The estimated Vickers hardness and volume per atom in this table came from PBEsol calculations run in VASP 6.6.1, one for each of the 7 crystals of four elements.

| crystal | structure | estimated Vickers hardness (GPa) | volume per atom (Å³) |
|---|---|---|---|
| Al3SbAsP | C222_1 | 5.5 | 23.997 |
| AlBSbAs | R3m | 8.1 | 20.609 |
| Al2BAs2P | P3m1 | 7.8 | 19.011 |
| AlGa2InSb4 | R3m | 4.0 | 30.263 |
| AlGa2SbAs2 | P3m1 | 5.4 | 24.729 |
| AlGa2In3P6 | Pm | 6.1 | 22.654 |
| AlGaSbAs | Cm | 5.0 | 25.775 |

Of all the crystals, AlBSbAs had the highest estimated Vickers hardness, 8.1 GPa, and AlGa2InSb4 had the lowest estimated Vickers hardness, 4.0 GPa. On the whole, estimated Vickers hardness and volume per atom pulled in opposite directions here. Where the estimated Vickers hardness was higher, the volume per atom was mostly smaller. Take AlBSbAs and Al2BAs2P. AlBSbAs had a higher estimated Vickers hardness (8.1 GPa vs. 7.8 GPa) but a larger volume per atom (20.609 Å³ vs. 19.011 Å³), which went against the trend. Averaged over the 4 crystals that contain gallium, the estimated Vickers hardness came to 5.1 GPa, and over the rest to 7.1 GPa.